**Progress table: band gaps of crystals that contain magnesium**

I have now computed band gaps for 11 crystals that contain magnesium with HSE06@PBE, running GPAW, and the results are collected in the following table. The starting point was a set of structures relaxed earlier with PBE. Mean atomic masses follow from the formulas alone. They are not output of the calculations.

| crystal | structure | band gap (eV) | mean atomic mass (u) |
|---|---|---|---|
| Mg2NbAlO6 | R3 | 5.686 | 26.4 |
| Mg2As2O7 | C2/m | 4.928 | 28.2 |
| MgCl2 | rutile | 5.959 | 31.7 |
| LaMg2NbO6 | C2/m | 4.661 | 37.6 |
| Mg2PBr | R-3m | 1.875 | 39.9 |
| Mg3Cd3SeS5 | P3m1 | 2.532 | 54.1 |
| MgHfTa2O8 | P2 | 5.779 | 57.7 |
| Mg3Zn4CdSe8 | Pm | 2.312 | 67.4 |
| MgBeTe4 | P2_1/c | 1.044 | 90.6 |
| MgHg3Ge2Se8 | C2 | 1.235 | 100.2 |
| Y2MgTe4 | P-6m2 | 1.877 | 101.8 |

Among these results, MgBeTe4 has the smallest band gap (1.044 eV) and MgCl2 the largest band gap (5.959 eV). On the whole, a lower mean atomic mass is mostly found in the crystals whose band gap is larger. The trend does not hold for MgHfTa2O8 and LaMg2NbO6. Although the band gap of MgHfTa2O8 is larger (5.779 eV compared with 4.661 eV), its mean atomic mass of 57.7 u is higher than the 37.6 u of LaMg2NbO6.